**Calculated formation energy and density of states near the Fermi level for crystals that contain zirconium**

Here we compare formation energy and density of states near the Fermi level for 10 crystals that contain zirconium. The values come from calculations with PBEsol, run in Quantum ESPRESSO. The calculations do not give the mean atomic mass. It follows directly from the formula.

| crystal | structure | formation energy (eV/atom) | DOS within 0.2 eV of the Fermi level (states/eV per atom) | mean atomic mass (u) |
|---|---|---|---|---|
| ZrTiMoN3 | P3m1 | -1.3877 | 0.49 | 46.2 |
| Zr2Rh | I4/mcm | -0.5700 | 1.36 | 95.1 |
| ZrSi | Pnma | -1.0288 | 0.26 | 59.7 |
| ZrHfMo2N4 | P2/m | -1.1177 | 0.30 | 64.7 |
| ZrTiMo2N4 | Pmm2 | -1.1378 | 0.52 | 48.4 |
| ZrTiN2 | C2/m | -1.9131 | 0.39 | 41.8 |
| Zr2TiN | P6_3/mmc | -0.9237 | 0.90 | 61.1 |
| ZrNiSiGe | Pmn2_1 | -0.5912 | 0.29 | 62.7 |
| CaZrPd2Pb | Cmmm | -0.6002 | 0.51 | 110.3 |
| Zr2Nb3N5 | I4/mmm | -1.5003 | 0.41 | 53.1 |

Density of states near the Fermi level and formation energy do not follow each other in any clear way in this set. By density of states near the Fermi level, ZrTiMo2N4 and CaZrPd2Pb are almost equal (0.52 states/eV per atom and 0.51 states/eV per atom). By formation energy, they are not: -1.1378 eV/atom against -0.6002 eV/atom.